Calculated longitudinal speed of sound, Poisson's ratio and mean nearest-neighbour distance of crystals that contain germanium

Using the unnamed code with PBEsol, we obtained the longitudinal speed of sound, Poisson's ratio and mean nearest-neighbour distance of 20 crystals that contain germanium, listed below.

```
crystal     structure  longitudinal speed of sound (km/s)  Poisson's ratio  mean nearest-neighbour distance (Å)
VMoSiGe3           Cm                                 6.8             0.19                                2.612
Sr6SiGeO2      P4/mmm                                 4.9             0.19                                2.702
SiGe5           P-3m1                                 5.4             0.21                                2.424
Si3GePb2C6       P31m                                 6.8             0.21                                1.954
Si6GeSn            Cm                                 6.7             0.23                                2.382
Ge3C            P-4m2                                 5.8             0.24                                2.160
Ge2SnPbSe4     P4/mmm                                 4.0             0.24                                2.913
ThGeTe         I4/mmm                                 4.0             0.26                                3.064
SiGe5N8           I-4                                 8.0             0.28                                1.807
SiGeSn2O8        Cmmm                                 7.8             0.28                                1.864
Ge5SnN8           I-4                                 6.8             0.29                                1.857
Co2SiGe          P2_1                                 6.6             0.29                                2.320
ZrGeO4           Cmmm                                 8.0             0.29                                1.942
HfTiGe2         P-6m2                                 4.8             0.30                                2.739
Ru4SiGe3           R3                                 5.8             0.30                                2.423
Cs2GePbCl6      Fm-3m                                 3.3             0.31                                2.868
Mg2GeSnAs4        I-4                                 4.4             0.31                                2.504
FeCoRuGe         P3m1                                 5.9             0.33                                2.449
LiAgGe       P6_3/mmc                                 3.9             0.36                                2.666
CuGeAsTe          R3m                                 3.9             0.37                                2.425
```

Among these crystals, ThGeTe has the largest mean nearest-neighbour distance (3.064 Å) and SiGe5N8 the smallest (1.807 Å). Crystals with a larger mean nearest-neighbour distance tend to have a lower longitudinal speed of sound. Compare VMoSiGe3 and Ge3C: the mean nearest-neighbour distance is larger for VMoSiGe3 (2.612 Å against 2.160 Å), while the longitudinal speed of sound of VMoSiGe3 is higher (6.8 km/s against 5.8 km/s). Likewise, Sr6SiGeO2 combines a larger mean nearest-neighbour distance than CuGeAsTe (2.702 Å compared with 2.425 Å) with a longitudinal speed of sound that is higher (4.9 km/s compared with 3.9 km/s). With almost equal mean nearest-neighbour distances of 2.423 Å and 2.425 Å, Ru4SiGe3 and CuGeAsTe still differ clearly in longitudinal speed of sound: 5.8 km/s against 3.9 km/s.